For 10 crystals of space group P-3m1 that contain platinum, the density, transverse speed of sound and Young's modulus given here come from PET-OMAD-S calculations run in UPET.

| crystal | density (g/cm³) | transverse speed of sound (km/s) | Young's modulus (GPa) |
|---|---|---|---|
| ZnPtGe2 | 9.5 | 1.16 | 36.81 |
| ZnPtSn2 | 10.0 | 1.50 | 61.80 |
| PdPtTe2 | 10.8 | 1.47 | 65.49 |
| Al2InPt | 7.5 | 1.92 | 74.38 |
| CuPtSb2 | 10.5 | 1.79 | 90.52 |
| Sc3Au2Pt | 10.9 | 1.97 | 113.48 |
| Sc3NiPt2 | 9.7 | 2.13 | 118.46 |
| Sc3Ni2Pt | 7.7 | 2.46 | 124.11 |
| AgPt | 16.1 | 1.94 | 163.02 |
| Al3Pt2 | 9.9 | 2.79 | 197.26 |

A higher Young's modulus generally goes with a higher transverse speed of sound across these crystals. AgPt and Sc3NiPt2 go against this tendency: AgPt has the higher Young's modulus (163.02 GPa against 118.46 GPa), yet its transverse speed of sound is lower (1.94 km/s against 2.13 km/s). Among these crystals, the highest Young's modulus belongs to Al3Pt2 and the lowest Young's modulus to ZnPtGe2.